Band gaps for a set of crystals that contain cadmium

For 7 crystals that contain cadmium, the band gaps were calculated with PBE+D3, using Quantum ESPRESSO 7.5, and the results are collected in the following table. The crystal structures had been relaxed beforehand with PBE. Of the quantities listed, only the mean atomic mass is independent of the calculations, since it is fixed by the formula. The band gaps reported here were obtained with PBE+D3, which usually gives values smaller than measured ones.

```
crystal,structure,mean atomic mass (u),band gap (eV)
K3Cd2Cl7,I4/mmm,49.19,2.49
MgCd2SnO4,P4mm,53.98,0.24
CdS,wurtzite,72.23,1.08
CdS,R3m,72.23,1.04
Zn4CdSe5,I-4m2,76.88,0.92
Ga2CdSe4,I-4,81.11,1.33
GaInCdSe4,I-4,87.55,1.10
```

No clear relation between the mean atomic mass and the band gap is evident in this table. The band gap ranges from 0.24 eV for MgCd2SnO4 to 2.49 eV for K3Cd2Cl7.